**Maximum gap near the Fermi level and defect formation energy of oxygen vacancies in crystals that contain oxygen**

Below are 11 oxygen vacancies in crystals that contain oxygen with their maximum gap near the Fermi level and defect formation energy. All values were calculated in CP2K at the PBE level.

| crystal | crystal structure | defect | max. gap near the Fermi level (eV) | defect formation energy (eV) |
|---|---|---|---|---|
| Zn5CdO6 | Pmm2 | O vacancy (site 1 of 4), cell of 23 atoms | 0.703 | 3.12 |
| Zn3AlGaO6 | R3m | O vacancy (site 6 of 6), cell of 32 atoms | 1.509 | 4.26 |
| Hf4Si2GeSnO16 | P-4m2 | O vacancy (site 1 of 4), cell of 23 atoms | 1.533 | 5.51 |
| TaNb2BiO10 | Amm2 | O vacancy (site 2 of 6), cell of 27 atoms | 1.657 | -1.09 |
| SiGeO4 | Cmmm | O vacancy (next to 2 Ge and 1 Si), cell of 23 atoms | 1.971 | 4.26 |
| MgZnO2 | P-4m2 | O vacancy, cell of 31 atoms | 2.045 | 4.60 |
| ZrHf2TiO8 | Pmm2 | O vacancy (site 8 of 8), cell of 23 atoms | 2.319 | 6.35 |
| Ba2ZrSnO6 | Fm-3m | O vacancy, cell of 39 atoms | 2.357 | 4.24 |
| HfTiO4 | C2/m | O vacancy (site 1 of 4), cell of 35 atoms | 2.558 | 6.12 |
| Y2SiGeO7 | Cm | O vacancy (site 5 of 5), cell of 32 atoms | 2.707 | 5.85 |
| NaScO2 | R-3m | O vacancy, cell of 27 atoms | 2.799 | 6.64 |

The defect formation energy broadly follows the maximum gap near the Fermi level: a larger maximum gap near the Fermi level usually comes with a higher defect formation energy. The O vacancy in Ba2ZrSnO6 goes against this: its maximum gap near the Fermi level is larger than that of the O vacancy in Hf4Si2GeSnO16 (2.357 eV against 1.533 eV), yet its defect formation energy of 4.24 eV is lower than the 5.51 eV of the O vacancy in Hf4Si2GeSnO16. Taking only the 3 crystals that contain zinc gives a mean maximum gap near the Fermi level of 1.419 eV. All other entries give 2.238 eV. The largest maximum gap near the Fermi level in the table is that of the O vacancy in NaScO2 (2.799 eV), the smallest that of the O vacancy in Zn5CdO6 (0.703 eV).

Defects are neutral. Energies refer to atoms exchanged with the pure elements.